## Mean nearest-neighbour distance and density of crystals of three elements

Below you'll find the mean nearest-neighbour distance and density of 10 crystals of three elements. Everything was calculated in the chgnet package at the CHGNet 0.3.0 level. Just to be clear, the mean atomic mass comes from the formula, not from the calculations.

```
crystal           mean nearest-neighbour distance (Å)  mean atomic mass (u)  density (g/cm³)
ErIn5Rh (P4/mmm)                               2.9085                 120.6             8.62
Hf4C3N (Pm-3m)                                 2.3097                  95.5            12.87
CaZn2As2 (P-3m1)                               2.6367                  64.1             4.94
TaNb3C4 (P-6m2)                                2.1525                  63.5             7.86
ZnSnP2 (I-42d)                                 2.4316                  61.5             4.40
Zn4SeS3 (P3m1)                                 2.3676                  54.6             4.31
LaBO3 (P2_1/m)                                 1.5886                  39.5             5.00
GaPO4 (P3_121)                                 1.5940                  27.4             3.28
TiV3O8 (C2/m)                                  1.9240                  27.4             4.37
Li2ZrF6 (P-31m)                                2.0536                  24.3             3.46
```

There's a general trend here: the higher the mean atomic mass, the larger the mean nearest-neighbour distance, more or less. One exception is LaBO3 against Li2ZrF6: LaBO3 has the higher mean atomic mass (39.5 u versus 24.3 u), but its mean nearest-neighbour distance is smaller, 1.5886 Å versus 2.0536 Å. Compare Hf4C3N with ZnSnP2 as well: Hf4C3N has a higher mean atomic mass, 95.5 u against 61.5 u, and still its mean nearest-neighbour distance of 2.3097 Å is smaller than the 2.4316 Å we get for ZnSnP2. Of all the crystals listed, ErIn5Rh comes out with the largest mean nearest-neighbour distance, 2.9085 Å, while LaBO3 has the smallest, 1.5886 Å.